## Data on crystals of space group I4/mmm: net spin moment per atom and degree of spin polarisation near the Fermi level

Listed here are 7 crystals of space group I4/mmm together with their net spin moment per atom and degree of spin polarisation near the Fermi level, which were computed with WC using Quantum ESPRESSO. Each structure entered these calculations after a prior relaxation with PBEsol. The column of mean atomic masses is taken from the formulas and does not come from the calculations.

| crystal | net moment per atom (μB) | mean atomic mass (u) | degree of spin polarisation (%) |
|---|---|---|---|
| Ni | 0.60 | 58.69 | 70.0 |
| CoAg2 | 0.58 | 91.56 | 75.3 |
| CoCu2 | 0.55 | 62.01 | 61.4 |
| Sr2RhO4 | 0.15 | 48.88 | 38.8 |
| KFe2As2 | 0.29 | 60.13 | 65.8 |
| Fe4CoNi3 | 1.70 | 57.30 | 42.6 |
| KFe2Sb2 | 0.82 | 78.86 | 12.4 |

Among the entries, Fe4CoNi3 has the largest net spin moment per atom at 1.70 μB, while Sr2RhO4 has the smallest, at 0.15 μB. Across these entries, the net spin moment per atom does not follow the mean atomic mass in any recognizable way. Taken separately, the 3 crystals that contain cobalt average 0.94 μB in net spin moment per atom, and the rest average 0.46 μB.